### Band gaps of crystals that contain bromine

Using VASP with HSE06, we obtained the band gaps of 13 crystals that contain bromine, listed below. All structures had been relaxed with LDA before these calculations. Unlike the other columns, the mean atomic mass follows from the composition.

```
crystal      structure  mean atomic mass (u)  band gap (eV)
CsBr2F          P4/mmm                 77.93            3.1
NaYAsBr            R3m                 66.68            2.7
Ca4SiI2Br2       P-42m                 66.89            0.9
Li5Br2Cl3         R-3m                 30.09            6.7
TiBr2O          P4/mmm                 55.92            1.5
K2BrCl            R-3m                 48.39            6.1
Y3C2Br           P-3m1                 61.77            0.8
Ca4SiI3Br        P-43m                 72.11            1.2
Zn2AsBr            R3m                 71.40            0.3
BaSrCuBrO2         R3m                 66.73            4.1
Cs2In2Br3F3        R3m                 79.22            3.3
Ca4SiIBr3        P-43m                 61.67            1.1
Ca4SiBr4         P-43m                 56.45            1.1
```

In this table, the band gap and the mean atomic mass show no clear relation. The mean band gap comes to 1.1 eV across the 4 crystals that contain calcium, and to 3.2 eV across the others.